Table of crystals of four elements with their density of states near the Fermi level, maximum atomic spin moment, degree of spin polarisation near the Fermi level and Fermi velocity

For 7 crystals of four elements, the table gives density of states near the Fermi level, maximum atomic spin moment, degree of spin polarisation near the Fermi level and Fermi velocity. Everything in it was computed with MS2 in VASP. The atomic positions and cells were relaxed with PBE first, and the calculations here were run on those structures.

\begin{tabular}{lrrrr}
\hline
crystal & DOS within 0.2 eV of the Fermi level (states/eV per atom) & max. spin moment of an atom (μB) & degree of spin polarisation (\%) & mean Fermi velocity (×10⁵ m/s) \\
\hline
MnGaNiSn (F-43m) & 0.37 & 3.8 & 43 & 5.445 \\
MnInNiSn (F-43m) & 0.44 & 3.9 & 36 & 5.313 \\
VSiSnC (P3m1) & 0.33 & 2.5 & 36 & 3.672 \\
RuWCN (Pmm2) & 0.55 & 0.4 & 18 & 3.815 \\
TiSiSnC (P3m1) & 0.61 & 0.2 & 16 & 2.276 \\
MnAlNiSn (F-43m) & 0.52 & 3.6 & 16 & 4.151 \\
MnNiGeSn (F-43m) & 0.60 & 4.0 & 6 & 4.361 \\
\hline
\end{tabular}

Crystals with a larger maximum atomic spin moment mostly have a higher Fermi velocity as well, though not in every case. A case that breaks the pattern is MnNiGeSn. Its maximum atomic spin moment is larger than that of MnGaNiSn (4.0 μB vs. 3.8 μB), and still its Fermi velocity is lower, 4.361 ×10⁵ m/s against 5.445 ×10⁵ m/s for MnGaNiSn. The maximum atomic spin moment ranges from 0.2 μB for TiSiSnC up to 4.0 μB for MnNiGeSn.